### Tabulated ionisation energy, minimum direct gap and surface energy of films with (11-20) faces

The following table contains calculated values of the ionisation energy, minimum direct gap and surface energy for 17 films with (11-20) faces. The calculations were performed in SIESTA 5.4.2 with PBEsol.

```
crystal	crystal structure	film	ionisation energy (eV)	minimum direct gap (eV)	surface energy (J/m²)
La2LuYO6(11-20)	P3m1	3.8 Å	4.31	3.32	1.12
Al4SbP3(11-20)	R3m	8.0 Å	5.07	1.07	0.78
ZnCdO2(11-20)	P3m1	6.7 Å	5.69	1.04	0.94
ZnCdSe2(11-20)	R3m	4.1 Å	5.92	2.43	0.34
InSb(11-20)	wurtzite	4.7 Å	4.93	1.40	0.38
CsAsF6(11-20)	R-3	3.7 Å	8.88	5.01	0.12
InAlN2(11-20)	P3m1	6.6 Å	5.43	1.27	1.61
AgHF2(11-20)	R-3m	3.7 Å	6.57	2.71	0.24
Al3GaO6(11-20)	R-3	9.7 Å	7.47	3.08	1.92
Al3InN4(11-20)	P3m1	6.4 Å	5.46	1.59	1.96
LiNbO3(11-20)	R3c	5.1 Å	6.30	3.49	1.08
GaInSbAs(11-20)	P3m1	8.6 Å	4.84	1.17	0.49
CsNbF6(11-20)	R-3	12.0 Å	9.25	5.34	0.11
Y3Si2I(11-20)	P-3m1	4.1 Å	3.45	0.47	1.14
ZnGeO3(11-20)	R-3	10.0 Å	7.27	1.87	1.46
GaInSbP(11-20)	P3m1	6.3 Å	5.00	1.08	0.57
Al2GaAs2P(11-20)	P3m1	4.0 Å	5.50	2.04	0.71
```

At 5.34 eV, the minimum direct gap of CsNbF6(11-20) is the largest in this set. That of Y3Si2I(11-20), at 0.47 eV, is the smallest. In general, crystals with a higher ionisation energy also have a larger minimum direct gap, although the relation is not strict.

The tendency is not followed by ZnCdO2(11-20) and La2LuYO6(11-20). Here ZnCdO2(11-20) has the higher ionisation energy, 5.69 eV compared with 4.31 eV, while its minimum direct gap of 1.04 eV is smaller than the value of 3.32 eV for La2LuYO6(11-20). The 3 crystals that contain fluorine have a mean minimum direct gap of 4.35 eV, compared with 1.81 eV for the remaining crystals.